### Calculated distance to the site's neighbours and change in volume per atom of bismuth-doped crystals

The distance to the site's neighbours and change in volume per atom given here for 13 bismuth-doped crystals are calculated values (SevenNet-l3i5, SevenNet 0.13.0).

\begin{tabular}{lrrrr}
\hline
crystal & crystal structure & defect & mean distance to neighbours (Å) & change in volume (\%) \\
\hline
Sr4SnO6 & R-3c & Bi-doped, cell of 44 atoms & 2.262 & 1.718 \\
ScAuSn & half-Heusler & Bi-doped, cell of 24 atoms & 2.884 & 0.804 \\
CdPbTe2 & R-3m & Bi-doped, cell of 28 atoms & 3.194 & -0.179 \\
Nb3Sn & Pm-3n & Bi-doped, cell of 32 atoms & 3.018 & 0.392 \\
SiC & zinc blende & Bi-doped, cell of 32 atoms & 2.220 & 4.167 \\
Mg4Te3S & P3m1 & Bi-doped, cell of 32 atoms & 2.845 & 0.801 \\
Mg2SiO4 & P-3m1 & Bi-doped, cell of 42 atoms & 2.134 & 3.576 \\
ThRh2Si2 & I4/mmm & Bi-doped, cell of 25 atoms & 2.759 & 4.157 \\
Mg2Cd2Te3Se & C2 & Bi-doped, cell of 32 atoms & 3.026 & 1.031 \\
Si7Ge & R3 & Bi-doped, cell of 32 atoms & 2.771 & 1.952 \\
CsCaYTe3 & Cmcm & Bi-doped, cell of 36 atoms & 3.165 & 0.328 \\
BeSe & wurtzite & Bi-doped, −3\% biaxial strain in the (0001) plane, cell of 36 atoms & 2.416 & 0.884 \\
SiGe6 & R-3m & Bi-doped, cell of 42 atoms & 2.728 & 1.718 \\
\hline
\end{tabular}

Crystals with a larger distance to the site's neighbours tend to have a smaller change in volume per atom, although not without exception. Although the distance to the site's neighbours of Bi-doped ThRh2Si2 (2.759 Å) is larger than that of Bi-doped Sr4SnO6 (2.262 Å), the change in volume per atom of Bi-doped ThRh2Si2 (4.157 %) is larger than that of Bi-doped Sr4SnO6 (1.718 %). Bi-doped Mg2Cd2Te3Se and Bi-doped Mg4Te3S also depart from the trend. Bi-doped Mg2Cd2Te3Se has the larger distance to the site's neighbours (3.026 Å against 2.845 Å) but the larger change in volume per atom (1.031 % against 0.801 %). Among the listed crystals, the distance to the site's neighbours is largest for Bi-doped CdPbTe2 (3.194 Å) and smallest for Bi-doped Mg2SiO4 (2.134 Å). With distance to the site's neighbours values of 2.759 Å and 2.728 Å, Bi-doped ThRh2Si2 and Bi-doped SiGe6 are nearly identical in this respect, yet their change in volume per atom values, 4.157 % and 1.718 %, differ clearly. Grouping the table by whether the crystals contain tellurium gives a mean distance to the site's neighbours of 3.058 Å for those 4 crystals and 2.577 Å for the others.